Crystals with the half-Heusler structure: calculated lattice parameter a and Fermi velocity

Listed below are the lattice parameter a and Fermi velocity of 7 crystals with the half-Heusler structure. All values were calculated at the optB88-vdW level, with SIESTA used throughout.

| crystal | a (Å) | mean Fermi velocity (×10⁵ m/s) |
|---|---|---|
| LuCdSn | 6.87 | 5.86 |
| LuHgSn | 6.85 | 5.86 |
| LuZnSn | 6.53 | 6.04 |
| TiNiSb | 5.97 | 2.22 |
| IrMoSi | 5.87 | 3.65 |
| RuMoSi | 5.83 | 3.49 |
| CoMoSi | 5.56 | 1.68 |

- The extremes of the Fermi velocity are given by LuZnSn with 6.04 ×10⁵ m/s at the upper end and by CoMoSi with 1.68 ×10⁵ m/s at the lower end.
- Where the lattice parameter a is larger, the Fermi velocity is mostly higher too.
- Not every pair fits. For LuCdSn the lattice parameter a is 6.87 Å and the Fermi velocity is 5.86 ×10⁵ m/s. For LuZnSn they are 6.53 Å and 6.04 ×10⁵ m/s. The Fermi velocity of LuCdSn is lower, although its lattice parameter a is larger.